Tabulated elastic constant C44, heat capacity at 300 K and bulk modulus for crystals of space group R3c

Each of the 7 crystals of space group R3c in the table has been treated with PET-OMAD-S in UPET, and the elastic constant C44, heat capacity at 300 K and bulk modulus given there are the results of these calculations.

```
crystal  C44 (GPa)  isobaric heat capacity at 300 K (J/(K·mol of atoms))  bulk modulus (GPa)
NaNbO3        41.3                                                 20.21               110.8
LiTaO3        96.7                                                 19.33               128.0
AlBiO3        64.4                                                 19.40               136.9
LiOsO3        99.7                                                 19.45               156.8
AlInO3        88.9                                                 18.50               173.8
ScAlO3       101.9                                                 17.95               185.0
AlGaO3       108.7                                                 17.76               224.0
```

Of the crystals listed, AlGaO3 has the highest bulk modulus, at 224.0 GPa, and NaNbO3 the lowest, at 110.8 GPa. Where the heat capacity at 300 K is higher, the bulk modulus is usually lower. Counter to this trend, the heat capacity at 300 K of LiOsO3 (19.45 J/(K·mol of atoms)) is higher than that of LiTaO3 (19.33 J/(K·mol of atoms)), and yet the bulk modulus of LiOsO3 (156.8 GPa) is higher than that of LiTaO3 (128.0 GPa). A mean bulk modulus of 179.9 GPa holds for the 4 crystals that contain aluminium, and one of 131.9 GPa for all other entries.